Calculations with rev-vdW-DF2, run in VASP 6.6.1, provide the electron affinity, band gap and ionisation energy of the 6 films with (010) faces listed below. The crystal structures used in these calculations had previously been relaxed with r2SCAN.

```json
[
  {"crystal": "ZrHfO4(010)", "crystal structure": "Pc", "film": "5.2 Å", "electron affinity (eV)": 3.60, "band gap (eV)": 3.9, "ionisation energy (eV)": 7.509},
  {"crystal": "SrSnS2(010)", "crystal structure": "P2_1/c", "film": "17.5 Å", "electron affinity (eV)": 2.54, "band gap (eV)": 1.6, "ionisation energy (eV)": 4.132},
  {"crystal": "SiGe(010)", "crystal structure": "Cm", "film": "7.9 Å, H-capped", "electron affinity (eV)": 3.56, "band gap (eV)": 1.2, "ionisation energy (eV)": 4.723},
  {"crystal": "GeSnO4(010)", "crystal structure": "Cmmm", "film": "10.0 Å", "electron affinity (eV)": 6.34, "band gap (eV)": 1.0, "ionisation energy (eV)": 7.362},
  {"crystal": "Pb3TeSe2(010)", "crystal structure": "C2/c", "film": "13.2 Å", "electron affinity (eV)": 4.21, "band gap (eV)": 0.7, "ionisation energy (eV)": 4.899},
  {"crystal": "Ge6TeSe5(010)", "crystal structure": "Cm", "film": "17.8 Å", "electron affinity (eV)": 4.39, "band gap (eV)": 0.6, "ionisation energy (eV)": 5.015}
]
```

Of all the entries, ZrHfO4(010) shows the largest band gap (3.9 eV) and Ge6TeSe5(010) the smallest (0.6 eV). A larger band gap is usually accompanied by a smaller electron affinity in this table. Not every pair follows the trend. ZrHfO4(010), whose band gap is larger than that of SrSnS2(010) (3.9 eV versus 1.6 eV), has an electron affinity of 3.60 eV, which is larger than the 2.54 eV found for SrSnS2(010). Those 3 crystals in the table that contain germanium average 0.9 eV in band gap, while the others average 2.1 eV.